## Computed longitudinal speed of sound, mean nearest-neighbour distance and Poisson's ratio of selected crystals of space group Pnnm

The table below gives the longitudinal speed of sound, mean nearest-neighbour distance and Poisson's ratio of 7 crystals of space group Pnnm, calculated with PET-OMAD-S in UPET.

```
crystal  longitudinal speed of sound (km/s)  mean nearest-neighbour distance (Å)  Poisson's ratio
InSe                                   2.92                               2.6478            0.256
FeSe2                                  5.76                               2.3273            0.211
FeTe2                                  4.78                               2.5209            0.235
W2C                                    5.49                               2.1019            0.313
CaBr2                                  3.12                               2.8667            0.288
CdCl2                                  3.60                               2.5937            0.323
RuSb2                                  4.83                               2.6171            0.242
```

On the whole, the mean nearest-neighbour distance and the longitudinal speed of sound move in opposite directions: a larger mean nearest-neighbour distance mostly goes with a lower longitudinal speed of sound. The trend does not hold for FeSe2 and W2C. Although FeSe2 has a larger mean nearest-neighbour distance (2.3273 Å versus 2.1019 Å), its longitudinal speed of sound is higher, at 5.76 km/s compared with 5.49 km/s. The mean nearest-neighbour distance of CdCl2, 2.5937 Å, is close to the 2.6171 Å of RuSb2. Their values of the longitudinal speed of sound are well apart, 3.60 km/s and 4.83 km/s. Of all entries, W2C shows the smallest mean nearest-neighbour distance, 2.1019 Å, while CaBr2 shows the largest, 2.8667 Å.